**Table of formation energy, net spin moment per atom, degree of spin polarisation near the Fermi level and density of states near the Fermi level for crystals of space group P2/m**

This entry collects formation energy, net spin moment per atom, degree of spin polarisation near the Fermi level and density of states near the Fermi level for 13 crystals of space group P2/m. None of the values is measured: I calculated all of them in GPAW 26.7.0 with PBEsol.

```
crystal     formation energy (eV/atom)  net moment per atom (μB)  degree of spin polarisation (%)  DOS within 0.2 eV of the Fermi level (states/eV per atom)
MnMoB8                         -0.2431                       0.1                               21                                                      0.159
Fe7Co                           0.0040                       2.2                               28                                                      0.901
Al2CoNi                        -0.3187                       0.2                               31                                                      0.721
Cr3WSb4                         0.2681                       1.0                               34                                                      0.637
NiCu                            0.0239                       0.2                               48                                                      0.957
Fe3WSb4                         0.1303                       0.4                               48                                                      0.797
Co4PdPt2Ir                      0.0446                       1.1                               51                                                      1.112
MnCoAs4                        -0.3190                       0.1                               59                                                      0.409
Co3Ni                          -0.0080                       1.4                               62                                                      0.830
CoCu                            0.1580                       0.8                               64                                                      0.939
CoAg                            0.4337                       0.8                               72                                                      1.074
Co2AgPd                         0.2920                       0.9                               74                                                      1.167
NaLiV2Se4                      -0.8633                       0.5                              100                                                      0.989
```

A higher density of states near the Fermi level mostly goes with a higher degree of spin polarisation near the Fermi level in this table. Fe7Co has a higher density of states near the Fermi level than MnCoAs4 (0.901 states/eV per atom against 0.409 states/eV per atom), yet its degree of spin polarisation near the Fermi level is lower: 28 % against 59 %. NiCu and Co3Ni depart from the tendency as well. Although NiCu has the higher density of states near the Fermi level of the two (0.957 states/eV per atom versus 0.830 states/eV per atom), its degree of spin polarisation near the Fermi level (48 %) is lower than that of Co3Ni (62 %). The degree of spin polarisation near the Fermi level ranges from 21 % for MnMoB8 to 100 % for NaLiV2Se4.